# Computed density and volume per atom across crystals of four elements

None of the values below were measured. The density and volume per atom of these 8 crystals of four elements were calculated with LDA in VASP 6.6.1. Mean atomic mass comes straight from the formula rather than from the calculations.

```
crystal              density (g/cm³)  mean atomic mass (u)  volume per atom (Å³)
CaBeBC (P3m1)                    2.6                  18.0                 11.50
ZnCu2SiSe4 (Pmn2_1)              5.5                  67.1                 20.16
Sr2ZnHO6 (Fm-3m)                 5.5                  33.8                 10.23
NaLiICl (P4/mmm)                 3.4                  48.1                 23.17
Cu2HgSiSe4 (Pmn2_1)              6.5                  84.0                 21.46
KHCO2 (Cmcm)                     2.3                  16.8                 12.36
Cs2InAgBr6 (Fm-3m)               5.2                  96.8                 30.93
AgBiSCl2 (Cmcm)                  6.3                  84.0                 22.30
```

Where the volume per atom is larger, the mean atomic mass is mostly higher too. NaLiICl and Cu2HgSiSe4 go against this tendency. NaLiICl has the larger volume per atom (23.17 Å³ against 21.46 Å³), yet its mean atomic mass is lower than that of Cu2HgSiSe4: 48.1 u compared with 84.0 u. Likewise, the volume per atom of KHCO2 is larger than that of Sr2ZnHO6, 12.36 Å³ compared with 10.23 Å³, and still its mean atomic mass is lower: 16.8 u for KHCO2, 33.8 u for Sr2ZnHO6.